Table of band gap and effective electron mass for crystals of space group R3m

VASP 6.6.1 calculations at the PBE level provide the band gap and effective electron mass listed here for 8 crystals of space group R3m.

| crystal | band gap (eV) | electron mass (mₑ) |
|---|---|---|
| HfSi2GeO8 | 3.83 | 0.6 |
| Li2ZrAlBO6 | 3.14 | 0.6 |
| Ga3PO7 | 3.08 | 0.3 |
| AlB4N5 | 2.79 | 0.5 |
| LaCuSbCl | 1.45 | 1.4 |
| Ge2SnN4 | 0.72 | 0.1 |
| ScGaAs2 | 0.71 | 0.1 |
| Li7AgAuN3 | 0.40 | 0.2 |

Of all entries, HfSi2GeO8 has the largest band gap, at 3.83 eV, and Li7AgAuN3 the smallest, at 0.40 eV. Band gap and effective electron mass tend to rise together here: a larger effective electron mass mostly comes with a larger band gap. Not every pair follows this. For LaCuSbCl, the effective electron mass is larger than for Ga3PO7 (1.4 mₑ against 0.3 mₑ), but the band gap is smaller (1.45 eV against 3.08 eV). The 3 crystals that contain oxygen have a mean band gap of 3.35 eV, the others one of 1.21 eV.

As with all such calculations, the results say nothing about whether every crystal here can be made, and some are only on paper.